**Calculated change in volume per atom and distance to the site's neighbours of point defects in crystals that contain oxygen**

For 12 point defects in crystals that contain oxygen, the change in volume per atom and distance to the site's neighbours were calculated with PET-OMat-S using UPET, and the results are given below.

| crystal | crystal structure | defect | change in volume (%) | mean distance to neighbours (Å) |
|---|---|---|---|---|
| Mg2HfSiO6 | R3 | Ga-doped, cell of 40 atoms | -1.1 | 2.0391 |
| ZrHf2TiO8 | I-4 | Cu-doped, cell of 48 atoms | 0.5 | 1.8921 |
| Mg4ZnO5 | R-3m | Sb-doped, cell of 40 atoms | 4.4 | 2.3289 |
| Ba2ZrO4 | I4/mmm | S-doped, cell of 35 atoms | 4.1 | 2.4881 |
| LiCoO2 | R-3m | Ge-doped, cell of 28 atoms | 2.1 | 1.9269 |
| GeO2 | P3_221 | 11.1% In | 3.5 | 2.0426 |
| Ba2ZrTiO6 | Fm-3m | Sr-doped, cell of 40 atoms | -0.7 | 2.8841 |
| LiLa2FeO6 | R-3 | Ba-doped, cell of 40 atoms | 1.2 | 2.7808 |
| Ge2SnO6 | C2/c | V-doped, cell of 36 atoms | -1.5 | 1.9922 |
| Rb2PbO3 | Cmc2_1 | Al-doped, cell of 36 atoms | -2.8 | 1.8994 |
| YScSi2O7 | C2 | Fe-doped, cell of 33 atoms | 2.4 | 1.8510 |
| Ti3PbO8 | Cmmm | In-doped, cell of 48 atoms | -0.4 | 2.1694 |

Of all entries, Sr-doped Ba2ZrTiO6 has the largest distance to the site's neighbours, 2.8841 Å, and Fe-doped YScSi2O7 the smallest, 1.8510 Å. The data give no sign of a clear connection between distance to the site's neighbours and change in volume per atom. The 3 crystals that contain zirconium have a mean distance to the site's neighbours of 2.4214 Å, the others a mean of 2.1145 Å. Almost the same distance to the site's neighbours (2.0391 Å for Ga-doped Mg2HfSiO6, 2.0426 Å for GeO2 with 11.1% In) goes with a clearly different change in volume per atom (-1.1 % against 3.5 %).